Computed minimum direct gaps for crystals of two elements

Computed with PBEsol (SIESTA): minimum direct gaps for 10 crystals of two elements. All structures had been relaxed with PBE before these runs. Mean atomic mass comes straight from the formula, not from the calculations.

```
crystal  structure  mean atomic mass (u)  minimum direct gap (eV)
GeC7         P-43m                    20                    2.439
TiO2          Pbca                    27                    2.307
TiO2          Pnma                    27                    3.093
Nb2O5         C2/c                    38                    2.547
ZrO2          Pnma                    41                    4.089
LaF3          Pnma                    49                    6.227
In2O3         Pbcn                    56                    0.657
BaF2          Pnma                    58                    6.676
HfO2          Pnma                    70                    4.664
CdS       wurtzite                    72                    1.157
```

BaF2 tops the table in minimum direct gap with 6.676 eV, while In2O3 sits at the bottom with 0.657 eV. The mean atomic mass says little about the minimum direct gap here. In the series TiO2 (Pnma) 3.093 eV, ZrO2 4.089 eV, HfO2 4.664 eV, the minimum direct gap increases with every step down the group.